# Films that contain molybdenum: calculated work function and density of states near the Fermi level

Here we give the work function and density of states near the Fermi level for 12 films that contain molybdenum. These are calculated values, obtained with PBEsol in CP2K. The atomic positions and cell shapes had already been relaxed with r2SCAN, not with the method used for these calculations.

<table>
<tr><th>crystal</th><th>crystal structure</th><th>film</th><th>work function (eV)</th><th>DOS within 0.2 eV of the Fermi level (states/eV per atom)</th></tr>
<tr><td>TiNb2Mo3(101)</td><td>P4/mmm</td><td>12.0 Å</td><td>3.78</td><td>1.1</td></tr>
<tr><td>Ti3MoSi2C6(100)</td><td>C2</td><td>14.5 Å</td><td>3.98</td><td>0.3</td></tr>
<tr><td>NbMo2(10-10)</td><td>P-3m1</td><td>11.6 Å</td><td>4.07</td><td>0.8</td></tr>
<tr><td>NbW2Mo3(100)</td><td>C2/m</td><td>4.7 Å</td><td>4.20</td><td>1.3</td></tr>
<tr><td>TaMoC2(11-20)</td><td>P-6m2</td><td>7.4 Å</td><td>4.22</td><td>0.6</td></tr>
<tr><td>TaMoO4(100)</td><td>Cmmm</td><td>10.4 Å</td><td>4.32</td><td>0.4</td></tr>
<tr><td>Ta2WMoSi8(010)</td><td>Cmm2</td><td>8.0 Å</td><td>4.43</td><td>0.5</td></tr>
<tr><td>W3Mo4(110)</td><td>C2/m</td><td>12.9 Å</td><td>4.43</td><td>0.7</td></tr>
<tr><td>MoSiC2(11-20)</td><td>R3m</td><td>9.3 Å</td><td>4.60</td><td>0.4</td></tr>
<tr><td>V2RuMo(110)</td><td>Heusler</td><td>4.2 Å</td><td>4.71</td><td>1.1</td></tr>
<tr><td>NbWMo(010)</td><td>Fmm2</td><td>9.0 Å</td><td>4.74</td><td>0.8</td></tr>
<tr><td>WMo2(010)</td><td>Fmmm</td><td>8.9 Å</td><td>4.99</td><td>0.9</td></tr>
</table>

No clear relation between work function and density of states near the Fermi level shows up in this table. NbW2Mo3(100) has the highest density of states near the Fermi level in the set, at 1.3 states/eV per atom, while the lowest density of states near the Fermi level belongs to Ti3MoSi2C6(100), at 0.3 states/eV per atom. Compare NbW2Mo3(100) (work function 4.20 eV, density of states near the Fermi level 1.3 states/eV per atom) with TaMoC2(11-20) (work function 4.22 eV, density of states near the Fermi level 0.6 states/eV per atom). The work function nearly agrees, while the density of states near the Fermi level does not. If we split the table into crystals that contain silicon and those that do not, the 3 in the first group have a mean density of states near the Fermi level of 0.4 states/eV per atom and the rest a mean of 0.9 states/eV per atom.